For 8 crystals that contain titanium I calculated the minimum direct gaps with HSEsol, using VASP. The results are in the table below. The crystal structures were relaxed with r2SCAN before these calculations. I took the mean atomic mass straight from the formula, not from the calculations.

```
crystal    structure  mean atomic mass (u)  minimum direct gap (eV)
Ba2TiPbO6     P4/mmm                    63                    2.441
Sr2HfTiO6     P4/mmm                    50                    3.562
HfTi7O16          P1                    32                    3.859
TiGeO4        P6_3mc                    31                    6.076
TiMnO3           R3c                    30                    3.085
Sc2TiGeO7         Cm                    29                    5.981
TiSi2C3         P3m1                    23                    1.314
TiSiO4          Imm2                    23                    5.601
```

Of all entries, TiGeO4 has the largest minimum direct gap, at 6.076 eV, and TiSi2C3 has the smallest, at 1.314 eV. Between minimum direct gap and mean atomic mass there is no clear pattern in this table.